**Calculated longitudinal speed of sound, density, elastic constant C33 and elastic constant C11 of crystals that contain molybdenum**

The table below lists the longitudinal speed of sound, density, elastic constant C33 and elastic constant C11 of 8 crystals that contain molybdenum, as calculated with PET-OMat-S in UPET.

| crystal | structure | longitudinal speed of sound (km/s) | density (g/cm³) | C33 (GPa) | C11 (GPa) |
|---|---|---|---|---|---|
| Ta2Mo | P-3m1 | 4.44 | 14.593 | 261 | 290.31 |
| Cr2WMoN2 | P4mm | 6.77 | 10.669 | 533 | 471.77 |
| Cr2WMoN4 | P3m1 | 7.39 | 9.821 | 700 | 502.50 |
| MoP | WC type | 7.40 | 7.271 | 520 | 325.44 |
| NbWMoSi6 | I4mm | 7.38 | 7.129 | 426 | 324.81 |
| Ti3Cu2Mo | P4/mmm | 5.22 | 6.746 | 159 | 182.65 |
| Ti3MoSi2 | P-3m1 | 6.63 | 5.503 | 365 | 253.62 |
| MoTe2O9 | P4/mmm | 8.16 | 4.912 | 481 | 488.61 |

The elastic constant C11 ranges from 182.65 GPa for Ti3Cu2Mo to 502.50 GPa for Cr2WMoN4. A tendency can be seen in the table: where the elastic constant C33 is higher, the elastic constant C11 is usually higher too. The trend does not hold for Cr2WMoN2 and MoTe2O9: although Cr2WMoN2 has the higher elastic constant C33 of the two (533 GPa against 481 GPa), its elastic constant C11 of 471.77 GPa is lower than the 488.61 GPa of MoTe2O9. For the 3 crystals that contain tungsten, the elastic constant C11 averages 433.03 GPa. The remaining crystals average 308.13 GPa.

It should be kept in mind that such calculations cannot establish whether every crystal listed can be made. Some are known only on paper.